Listed here are the minimum optical phonon frequency, elastic constant C12 and density of 10 crystals of space group R-3m that contain molybdenum. All values were obtained from PET-OMat-S calculations run in UPET.

| crystal | min. optical phonon at Γ (cm⁻¹) | C12 (GPa) | density (g/cm³) |
|---|---|---|---|
| TaMo3N4 | -32.93 | 267.83 | 10.50 |
| Hf3Mo2N5 | 83.09 | 262.28 | 11.95 |
| Zr3Mo2N5 | 103.67 | 223.46 | 7.89 |
| Ti3Mo2N5 | 94.92 | 193.92 | 6.88 |
| W3Mo4 | 28.63 | 191.62 | 13.51 |
| CoMoSi4 | 144.89 | 133.98 | 5.16 |
| NiMoGe4 | 85.04 | 107.35 | 7.34 |
| NbMoSi2 | 59.58 | 102.87 | 6.22 |
| In2FeCu4Mo | 68.66 | 97.25 | 8.92 |
| TiMoSi2 | 120.20 | 86.80 | 5.19 |

- Density and minimum optical phonon frequency run roughly against each other: the crystals with a higher density mostly have a lower minimum optical phonon frequency.
- An exception is found for Zr3Mo2N5 and NbMoSi2: Zr3Mo2N5 has the higher density of the two (7.89 g/cm³ against 6.22 g/cm³), yet its minimum optical phonon frequency is higher (103.67 cm⁻¹ against 59.58 cm⁻¹).
- The series Ti3Mo2N5 6.88 g/cm³, Zr3Mo2N5 7.89 g/cm³, Hf3Mo2N5 11.95 g/cm³ differs only in one element, taken from successive rows of the same group. The density rises steadily along it.

In the table above, imaginary phonon frequencies are listed as negative numbers. Where such a frequency appears, the structure is not stable in the form given.